# Crystals that contain copper: density of states near the Fermi level and maximum atomic spin moment

For 15 crystals that contain copper we list here the density of states near the Fermi level and maximum atomic spin moment, which were obtained from calculations with PBE+D3(BJ), carried out in VASP 6.6.1.

```
crystal,structure,DOS within 0.2 eV of the Fermi level (states/eV per atom),max. spin moment of an atom (μB)
Al2CuSnO6,P-3m1,0.31,0.71
CuSO4,F-43m,0.95,0.61
TiCuBi2O6,P4mm,0.28,0.60
Mg2CuHgO4,R3m,0.23,0.60
ZnCu2Cl6,C2/m,0.56,0.51
CuCl2,CdI2 type,1.17,0.51
CuCl2,R-3m,1.11,0.51
ZnCuCl4,P-4m2,0.60,0.47
CuSn3O4,P4mm,0.22,0.45
MgCuBr3Cl,Cm,0.43,0.42
CuSnO2,Imma,0.43,0.39
GaCuS2,P-6m2,0.35,0.23
MgCuO2,P-6m2,0.45,0.21
BeCuCl4,P-4m2,0.60,0.14
MgCuPI,R3m,0.65,0.08
```

Among these crystals the density of states near the Fermi level is highest for CuCl2 (CdI2 type), at 1.17 states/eV per atom, and lowest for CuSn3O4, at 0.22 states/eV per atom. The maximum atomic spin moment and the density of states near the Fermi level of these crystals do not appear to be related in any clear way.